The table below lists the density, band gap and maximum zone-centre phonon frequency without LO shift of 9 crystals that contain gallium, calculated with PBEsol+D3 in SIESTA 5.4.2.

```
crystal      structure  density (g/cm³)  band gap (eV)  max. phonon at Γ, no LO shift (cm⁻¹)
GaIn3Sb2As2      P-4m2             5.61          0.000                                223.39
GaInAs2           P3m1             5.46          0.000                                252.90
GaInAs2            R3m             5.45          0.000                                253.47
GaIn2As3          Imm2             5.52          0.000                                256.61
Ga3As2P          I-4m2             4.93          0.963                                355.88
GaS           P6_3/mmc             4.05          1.354                                371.50
Al2GaAs3         I-4m2             4.21          1.355                                391.23
Ga3As2N          I-4m2             5.60          0.000                                442.38
AlGaCu2O4        P-3m1             5.77          1.382                                788.77
```

The highest maximum zone-centre phonon frequency without LO shift in the table belongs to AlGaCu2O4, at 788.77 cm⁻¹, and the lowest to GaIn3Sb2As2, at 223.39 cm⁻¹. Sorting the table by band gap shows the maximum zone-centre phonon frequency without LO shift generally increasing as well, with some exceptions. The tendency does not hold for Ga3As2P and Ga3As2N. The band gap is 0.963 eV for Ga3As2P and 0.000 eV for Ga3As2N, while the maximum zone-centre phonon frequency without LO shift is 355.88 cm⁻¹ and 442.38 cm⁻¹ respectively, so the maximum zone-centre phonon frequency without LO shift of Ga3As2P is lower. Al2GaAs3 and AlGaCu2O4 have almost the same band gap (1.355 eV and 1.382 eV) but clearly different values of maximum zone-centre phonon frequency without LO shift (391.23 cm⁻¹ and 788.77 cm⁻¹).